Calculated band gap, volume per atom and effective hole mass of crystals of space group I4/mmm

The table below gives the band gap, volume per atom and effective hole mass for 14 crystals of space group I4/mmm. All values were obtained from PBE calculations carried out in the unnamed plane-wave code.

\begin{tabular}{lrrr}
\hline
crystal & band gap (eV) & volume per atom (Å³) & hole mass (mₑ) \\
\hline
Ba2CaCl6 & 4.68 & 30.782 & 2.098 \\
Sr2CaCl6 & 4.13 & 29.939 & 2.239 \\
Rb3Na2Br5 & 3.80 & 37.743 & 1.748 \\
Sr3Hf2O7 & 3.68 & 15.035 & 1.450 \\
Rb2HfI2Cl4 & 3.13 & 37.282 & 1.558 \\
CdPb2Cl6 & 2.03 & 28.278 & 1.990 \\
SrPb2Cl6 & 2.01 & 34.554 & 2.582 \\
Sr3Ti2O7 & 1.91 & 13.193 & 1.441 \\
Sr3Sn2O7 & 1.91 & 14.687 & 1.346 \\
Li2Nb2PbO7 & 1.58 & 12.197 & 1.097 \\
RbK2Mn2F7 & 1.57 & 16.716 & 1.248 \\
Cs2Pb2I5Br & 1.50 & 50.757 & 0.160 \\
Na4CaTe2Cl2 & 1.11 & 28.646 & 0.625 \\
Ba3In2O6 & 0.96 & 17.851 & 1.039 \\
\hline
\end{tabular}

For the majority of entries, a crystal whose effective hole mass is larger than that of another also has a larger band gap. For SrPb2Cl6 and Rb3Na2Br5 the trend is reversed: SrPb2Cl6 has the larger effective hole mass of the two (2.582 mₑ against 1.748 mₑ), while its band gap is smaller (2.01 eV against 3.80 eV).

A mean effective hole mass of 1.849 mₑ is found for the 6 crystals that contain chlorine, and one of 1.191 mₑ for all others. Sr3Hf2O7 and Sr3Ti2O7 have nearly the same effective hole mass (1.450 mₑ and 1.441 mₑ) but clearly different values of the band gap (3.68 eV and 1.91 eV). The largest effective hole mass in the table belongs to SrPb2Cl6 (2.582 mₑ) and the smallest effective hole mass to Cs2Pb2I5Br (0.160 mₑ). Band gaps from PBE are generally smaller than measured gaps, and the values here should be read accordingly. Volumes calculated with PBE usually exceed measured values by a small margin, and the densities are correspondingly slightly too low.